For 7 single layers, the effective hole mass, electron affinity and effective electron mass were calculated with PBE using CP2K. The results are tabulated below.

\begin{tabular}{lrrr}
\hline
crystal & hole mass (mₑ) & electron affinity (eV) & electron mass (mₑ) \\
\hline
LaBiSeSO & 0.1 & 4.38 & 0.13 \\
ZrHfSe4 & 0.2 & 5.22 & 0.31 \\
WSeS & 0.4 & 3.70 & 0.32 \\
TeO2 & 0.6 & 4.11 & 0.51 \\
CaHBr & 2.6 & 2.83 & 0.68 \\
CaHCl & 5.0 & 2.69 & 0.69 \\
LaBiI6 & 2.5 & 3.78 & 6.36 \\
\hline
\end{tabular}

Crystals with a larger electron affinity mostly had a smaller effective hole mass. An exception appeared between ZrHfSe4 and LaBiSeSO. The electron affinity was 5.22 eV for ZrHfSe4 and 4.38 eV for LaBiSeSO, but the effective hole mass was 0.2 mₑ and 0.1 mₑ, so the effective hole mass of ZrHfSe4 was larger. For the 3 entries that contain selenium, the mean electron affinity came to 4.43 eV. For the others it came to 3.35 eV.